# Results for crystals of the Cu3Au type that contain copper: maximum zone-centre phonon frequency without LO shift and transverse speed of sound

The table below holds the maximum zone-centre phonon frequency without LO shift and transverse speed of sound of 10 crystals of the Cu3Au type that contain copper. All values were calculated with PBEsol in VASP.

```
crystal  max. phonon at Γ, no LO shift (cm⁻¹)  transverse speed of sound (km/s)
Al3Cu                                  340.27                              3.12
Ni3Cu                                  294.34                              3.11
NiCu3                                  272.28                              2.52
CoCu3                                  264.73                              2.48
MnCu3                                  252.43                              2.53
Cu3Pd                                  249.60                              2.40
Cu3Ag                                  232.59                              2.28
Cu3Au                                  224.84                              2.11
InCu3                                  211.32                              2.13
Cu3Sn                                  205.32                              2.22
```

No crystal in the table exceeds the maximum zone-centre phonon frequency without LO shift of Al3Cu (340.27 cm⁻¹), and none falls below that of Cu3Sn (205.32 cm⁻¹). The transverse speed of sound and the maximum zone-centre phonon frequency without LO shift tend to increase together across the table. An exception is Cu3Sn: its transverse speed of sound is higher than that of Cu3Au (2.22 km/s against 2.11 km/s), yet its maximum zone-centre phonon frequency without LO shift is lower (205.32 cm⁻¹ against 224.84 cm⁻¹).